This table holds calculated values of density, mean nearest-neighbour distance, net spin moment per atom and degree of spin polarisation near the Fermi level for 8 crystals that contain selenium. The calculations used PBEsol and were run in the unnamed plane-wave code.

| crystal | structure | density (g/cm³) | mean nearest-neighbour distance (Å) | net moment per atom (μB) | degree of spin polarisation (%) |
|---|---|---|---|---|---|
| Rb2CoSe2 | Ibam | 4.3 | 2.778 | 0.60 | 99.9 |
| K2CoSe2 | Ibam | 3.6 | 2.731 | 0.60 | 99.5 |
| VAgSe2 | R-3m | 6.9 | 2.616 | 0.50 | 99.2 |
| LiVSe2 | R-3m | 5.0 | 2.579 | 0.50 | 100.0 |
| NaVSe2 | R-3m | 4.8 | 2.649 | 0.50 | 100.0 |
| Ti2MnSe2S2 | C2/m | 5.2 | 2.452 | 0.48 | 37.6 |
| Fe3Se4 | C2/m | 7.5 | 2.342 | 0.42 | 22.7 |
| Co3Se4 | C2/m | 7.6 | 2.344 | 0.04 | 16.6 |

The table shows a tendency for the density to drop as the degree of spin polarisation near the Fermi level rises. Compare LiVSe2 and K2CoSe2: the degree of spin polarisation near the Fermi level is 100.0 % for LiVSe2 and 99.5 % for K2CoSe2, while the density is 5.0 g/cm³ and 3.6 g/cm³. Against the tendency, the density of LiVSe2 is higher. Among the 3 crystals that contain vanadium, the degree of spin polarisation near the Fermi level averages 99.7 %. Outside this group the average is 55.3 %. The degree of spin polarisation near the Fermi level barely separates VAgSe2 (99.2 %) from LiVSe2 (100.0 %), while the density does: 6.9 g/cm³ against 5.0 g/cm³.